**Elastic constant C11 and formation energy of crystals of two elements**

In the table that follows, each of 8 crystals of two elements is listed with its elastic constant C11 and formation energy, as calculated in VASP 6.6.1 with PBEsol.

```
crystal    structure  C11 (GPa)  formation energy (eV/atom)
SnP            P-3m1      68.05                       -0.01
SrCu5         P6/mmm     124.90                       -0.04
Cd2Rh         P4/mmm     186.26                       -0.10
AlAu3     Cu3Au type     184.29                       -0.22
Al5Mo            R32     223.40                       -0.24
Ru3Si2         P-3m1     349.42                       -0.35
LuNi2    cubic Laves     203.83                       -0.50
TiGa          P4/mmm     210.92                       -0.53
```

As a rule, though not without exceptions, a higher formation energy goes together with a lower elastic constant C11 in this table. One exception is Al5Mo compared with LuNi2. Its formation energy of -0.24 eV/atom exceeds the -0.50 eV/atom of LuNi2, while its elastic constant C11 of 223.40 GPa is higher than the 203.83 GPa of LuNi2. The elastic constant C11 ranges from 68.05 GPa for SnP up to 349.42 GPa for Ru3Si2.